The table holds calculated distance to the site's neighbours, maximum gap near the Fermi level and change in volume per atom. It covers 16 point defects in crystals that contain chlorine. The calculations used rev-vdW-DF2 in VASP.

```json
[
  {"crystal": "CrInCl2O2", "crystal structure": "Pmm2", "defect": "Sn-doped, cell of 24 atoms", "mean distance to neighbours (Å)": 2.335, "max. gap near the Fermi level (eV)": 0.3, "change in volume (%)": 5.2},
  {"crystal": "Ag2ReCl6", "crystal structure": "R-3", "defect": "12.5% Cd", "mean distance to neighbours (Å)": 2.584, "max. gap near the Fermi level (eV)": 0.3, "change in volume (%)": 0.0},
  {"crystal": "NiCl2", "crystal structure": "R-3m", "defect": "4.17% Se, −2% biaxial strain in the (0001) plane", "mean distance to neighbours (Å)": 2.375, "max. gap near the Fermi level (eV)": 0.5, "change in volume (%)": 0.0},
  {"crystal": "CrAlCl2O2", "crystal structure": "Pmm2", "defect": "Co-doped, cell of 24 atoms", "mean distance to neighbours (Å)": 2.067, "max. gap near the Fermi level (eV)": 0.6, "change in volume (%)": -0.6},
  {"crystal": "CuBiSCl2", "crystal structure": "Cmcm", "defect": "25% Zn", "mean distance to neighbours (Å)": 2.422, "max. gap near the Fermi level (eV)": 0.6, "change in volume (%)": 3.1},
  {"crystal": "BiSCl", "crystal structure": "Pnma", "defect": "25% Sb", "mean distance to neighbours (Å)": 3.062, "max. gap near the Fermi level (eV)": 0.7, "change in volume (%)": 6.1},
  {"crystal": "CdHgPCl", "crystal structure": "Pmm2", "defect": "12.5% Te", "mean distance to neighbours (Å)": 2.827, "max. gap near the Fermi level (eV)": 0.7, "change in volume (%)": 2.6},
  {"crystal": "ReNCl4", "crystal structure": "I4", "defect": "S-doped, cell of 24 atoms", "mean distance to neighbours (Å)": 2.090, "max. gap near the Fermi level (eV)": 0.8, "change in volume (%)": 5.3},
  {"crystal": "AgBiSCl2", "crystal structure": "Cmcm", "defect": "Ge-doped, cell of 30 atoms", "mean distance to neighbours (Å)": 2.973, "max. gap near the Fermi level (eV)": 1.1, "change in volume (%)": -2.0},
  {"crystal": "CrCl3", "crystal structure": "R-3", "defect": "Pt-doped, cell of 32 atoms", "mean distance to neighbours (Å)": 2.425, "max. gap near the Fermi level (eV)": 1.1, "change in volume (%)": 0.7},
  {"crystal": "PbHClO", "crystal structure": "Pnma", "defect": "Sb-doped, cell of 32 atoms", "mean distance to neighbours (Å)": 2.215, "max. gap near the Fermi level (eV)": 2.2, "change in volume (%)": 0.4},
  {"crystal": "MgZnCl4", "crystal structure": "P-4m2", "defect": "12.5% Se", "mean distance to neighbours (Å)": 2.412, "max. gap near the Fermi level (eV)": 2.5, "change in volume (%)": 2.5},
  {"crystal": "SnCl2", "crystal structure": "Pnma", "defect": "Br-doped, cell of 24 atoms", "mean distance to neighbours (Å)": 3.030, "max. gap near the Fermi level (eV)": 3.0, "change in volume (%)": 0.8},
  {"crystal": "AlClO", "crystal structure": "Pmmn", "defect": "F-doped, cell of 24 atoms", "mean distance to neighbours (Å)": 2.251, "max. gap near the Fermi level (eV)": 3.0, "change in volume (%)": 3.0},
  {"crystal": "CdCl2", "crystal structure": "R-3m", "defect": "Mg-doped, cell of 36 atoms", "mean distance to neighbours (Å)": 2.533, "max. gap near the Fermi level (eV)": 3.3, "change in volume (%)": -0.8},
  {"crystal": "BeCl2", "crystal structure": "Ibam", "defect": "5% Te", "mean distance to neighbours (Å)": 2.421, "max. gap near the Fermi level (eV)": 3.8, "change in volume (%)": 3.8}
]
```

Sorting by distance to the site's neighbours gives no clear order in the maximum gap near the Fermi level. The distance to the site's neighbours is almost equal for CuBiSCl2 with 25% Zn (2.422 Å) and MgZnCl4 with 12.5% Se (2.412 Å). The maximum gap near the Fermi level is not: 0.6 eV against 2.5 eV. Split the table. The 3 crystals that contain chromium average 0.7 eV in maximum gap near the Fermi level. The others average 1.7 eV.